# Calculated mean nearest-neighbour distance and formation energy for a set of crystals of space group Pmn2_1 that contain silicon

The table below collects the mean nearest-neighbour distance and formation energy of 7 crystals of space group Pmn2_1 that contain silicon, all of which were calculated at the PET-OMat-S level with UPET 0.3.1.

\begin{tabular}{lrr}
\hline
crystal & mean nearest-neighbour distance (Å) & formation energy (eV/atom) \\
\hline
Ni4SiGe3 & 2.34 & -0.3301 \\
TiPtSi2 & 2.57 & -0.5841 \\
ZrPtSi2 & 2.59 & -0.7094 \\
Mn2Ir2SiSn & 2.52 & -0.2388 \\
HfPtSi2 & 2.59 & -0.6186 \\
LaTiSi2 & 2.64 & -0.6076 \\
VCo2MoSi2 & 2.34 & -0.5482 \\
\hline
\end{tabular}

The data suggest that the mean nearest-neighbour distance is generally smaller in crystals whose formation energy is higher. One pair that goes against it is Mn2Ir2SiSn and VCo2MoSi2. Although Mn2Ir2SiSn has the higher formation energy, −0.2388 eV/atom compared with −0.5482 eV/atom, its mean nearest-neighbour distance of 2.52 Å is larger than the 2.34 Å of VCo2MoSi2.